Minimum direct gap and effective electron mass of crystals that contain indium

The table below lists the minimum direct gap and effective electron mass of 10 crystals that contain indium, calculated with LDA in CP2K. These values were computed on structures that had already been relaxed with PBEsol. The mean atomic mass is given by the formula alone, so it is not a calculated result.

| crystal | structure | minimum direct gap (eV) | electron mass (mₑ) | mean atomic mass (u) |
|---|---|---|---|---|
| AlGa3In4N8 | P-4 | 0.6 | 0.09 | 50.5 |
| AlGaIn3N5 | Cm | 0.8 | 0.11 | 51.1 |
| GaInO3 | Cm | 1.2 | 0.17 | 46.5 |
| Al2Ga3InN6 | Cm | 1.8 | 0.20 | 38.5 |
| Na5InSe2S2 | P2_1 | 1.5 | 0.21 | 45.2 |
| In4TeSeS2 | Pm | 1.0 | 0.24 | 91.2 |
| Al3InO6 | R3 | 3.7 | 0.36 | 29.2 |
| YSc2InN4 | R3m | 1.4 | 0.40 | 43.7 |
| Y2InN3 | P-3m1 | 1.9 | 0.40 | 55.8 |
| Sc3InO6 | Pc | 3.7 | 0.61 | 34.6 |

There is a general tendency for the minimum direct gap and the effective electron mass to rise together, though not in every case. Al2Ga3InN6 and In4TeSeS2 go against this. The minimum direct gap of Al2Ga3InN6 is larger (1.8 eV against 1.0 eV), but its effective electron mass is smaller than that of In4TeSeS2 (0.20 mₑ against 0.24 mₑ). On average, the effective electron mass is 0.14 mₑ for the 4 crystals that contain gallium and 0.37 mₑ for the remaining ones. Keep in mind that these calculations say nothing about whether each crystal can actually be made. Some of them are known only on paper.